Computed effective electron mass and minimum direct gap of sheets that contain selenium

In this experiment 7 sheets that contain selenium were calculated with LDA in VASP, and their effective electron mass and minimum direct gap are set out below. No relaxation was performed at this stage. The structures had already been relaxed with PBE+D3(BJ).

```
crystal,form,electron mass (mₑ),minimum direct gap (eV)
InBiSe3,single layer,0.14,1.369
GaInSeS,3 layers,0.17,0.869
W3Se2S4,2 layers,0.64,1.499
As2Se3,single layer,0.94,1.581
MoSe2,5 layers,0.64,1.260
GaTlTeSe,single layer,0.13,1.244
GaSe,3 layers,0.12,1.087
```

On the whole, the minimum direct gap is larger where the effective electron mass is larger. A departure from this is found for GaInSeS and GaTlTeSe. Although the effective electron mass of GaInSeS is larger (0.17 mₑ versus 0.13 mₑ), its minimum direct gap is smaller (0.869 eV versus 1.244 eV).